### Table of density, formation energy and mean nearest-neighbour distance for crystals of space group Pm

For 9 crystals of space group Pm, the density, formation energy and mean nearest-neighbour distance were calculated with PET-OMat-S in UPET and are given in the table.

| crystal | density (g/cm³) | formation energy (eV/atom) | mean nearest-neighbour distance (Å) |
|---|---|---|---|
| Li2PH2Cl | 1.535 | -0.694 | 1.92 |
| Ga3In3SbP5 | 4.591 | -0.237 | 2.47 |
| AlIn2As3 | 4.859 | -0.301 | 2.56 |
| Ga2In2SbAs3 | 5.266 | -0.220 | 2.57 |
| Y4AlGaSb6 | 5.466 | -0.556 | 2.87 |
| HfNb3Si4 | 7.422 | -0.639 | 2.54 |
| Co3Mo3Si2Sn2 | 8.122 | -0.083 | 2.37 |
| Fe2Ni8PdPt | 10.338 | -0.060 | 2.47 |
| MnFe4Ni3Pt2 | 11.151 | -0.120 | 2.53 |

Of all entries, MnFe4Ni3Pt2 has the highest density, at 11.151 g/cm³, and Li2PH2Cl the lowest, at 1.535 g/cm³. Crystals with a higher formation energy mostly have a higher density as well. Ga3In3SbP5 goes against this: its formation energy is higher than that of HfNb3Si4 (-0.237 eV/atom against -0.639 eV/atom), yet its density is lower (4.591 g/cm³ against 7.422 g/cm³).

The list may include crystals that cannot be made. Such calculations do not decide this, and some entries exist only on paper.